**Computed Young's modulus, Poisson's ratio, minimum optical phonon frequency and Debye temperature across crystals that contain germanium**

For this screening we calculated the Young's modulus, Poisson's ratio, minimum optical phonon frequency and Debye temperature of 6 crystals that contain germanium using PET-OMat-S as implemented in UPET, and the results are collected in the table.

```
crystal              Young's modulus (GPa)  Poisson's ratio  min. optical phonon at Γ (cm⁻¹)  elastic Debye temperature (K)
AlFe2Co4Ge (P4/nmm)                  214.5           0.3103                            108.8                            471
Si5Ge7 (C2)                          114.2           0.1912                             74.2                            396
Pd4Si3Ge (Cmc2_1)                    127.7           0.3426                             68.6                            331
GeSnTeS (R3m)                         43.5           0.2593                             53.3                            197
Si3Ge3Sn2 (Cm)                        89.2           0.2376                             44.0                            321
Ge2Sn3 (P4/mbm)                       32.0           0.3914                             24.9                            151
```

The Debye temperature and the minimum optical phonon frequency follow each other fairly well. A higher Debye temperature usually means a higher minimum optical phonon frequency. An exception to this trend shows up with Si3Ge3Sn2 and GeSnTeS. Although Si3Ge3Sn2 has the higher Debye temperature of the two (321 K against 197 K), its minimum optical phonon frequency is lower, at 44.0 cm⁻¹ against 53.3 cm⁻¹. The 3 crystals that contain tin have a mean minimum optical phonon frequency of 40.7 cm⁻¹, compared with 83.9 cm⁻¹ for the rest. The highest minimum optical phonon frequency belongs to AlFe2Co4Ge and the lowest minimum optical phonon frequency to Ge2Sn3, with 108.8 cm⁻¹ and 24.9 cm⁻¹ respectively.